# Results for crystals of space group P4/mmm that contain silver: entropy at 298 K, heat capacity at 300 K, elastic constant C12 and formation energy

For 7 crystals of space group P4/mmm that contain silver, the entropy at 298 K, heat capacity at 300 K, elastic constant C12 and formation energy were calculated with PET-OMAD-S using UPET 0.3.1. The results are collected in the following table.

| crystal | entropy at 298 K (J/(K·mol of atoms)) | isobaric heat capacity at 300 K (J/(K·mol of atoms)) | C12 (GPa) | formation energy (eV/atom) |
|---|---|---|---|---|
| AgRu3 | 33.0 | 24.20 | 138.03 | 0.37 |
| NaAgCl2 | 42.1 | 25.57 | 38.08 | -1.13 |
| AgPt | 39.9 | 24.87 | 94.15 | 0.07 |
| Al3Ag | 31.1 | 24.13 | 73.78 | -0.04 |
| AgIr3 | 34.7 | 24.17 | 126.83 | 0.18 |
| AgAu | 44.2 | 25.12 | 89.75 | -0.06 |
| AlAg | 36.7 | 24.67 | 64.76 | -0.03 |

Crystals with a higher heat capacity at 300 K tend to have a higher entropy at 298 K as well, although the relation is not strict. The tendency does not hold for AgRu3 and AgIr3: with 24.20 J/(K·mol of atoms) the heat capacity at 300 K of AgRu3 is higher than the 24.17 J/(K·mol of atoms) of AgIr3, while the entropy at 298 K of AgRu3, 33.0 J/(K·mol of atoms), is lower than that of AgIr3, 34.7 J/(K·mol of atoms).